# Calculated lattice parameter a and Fermi velocity in crystals of the CsCl type

Each row holds one of 13 crystals of the CsCl type. The columns give lattice parameter a and Fermi velocity. The values come from calculations with revPBE in Quantum ESPRESSO.

```
crystal   a (Å)  mean Fermi velocity (×10⁵ m/s)
NbRu     3.1866                            3.00
BeNi     2.6304                            4.39
GaRu     3.0415                            4.56
TaRu     3.1857                            2.96
GaNi     2.9372                            6.93
WSi      3.0644                            4.55
MgAu     3.3313                           13.28
TiRu     3.0944                            6.20
CoSi     2.7961                            2.60
YMg      3.8355                            3.10
OsSi     2.9634                            8.54
ZrRu     3.2822                            5.87
AlRu     3.0147                            5.30
```

In this table the Fermi velocity and the lattice parameter a show no clear relation. Of the crystals in the table, MgAu has the highest Fermi velocity, at 13.28 ×10⁵ m/s. The lowest Fermi velocity belongs to CoSi, at 2.60 ×10⁵ m/s.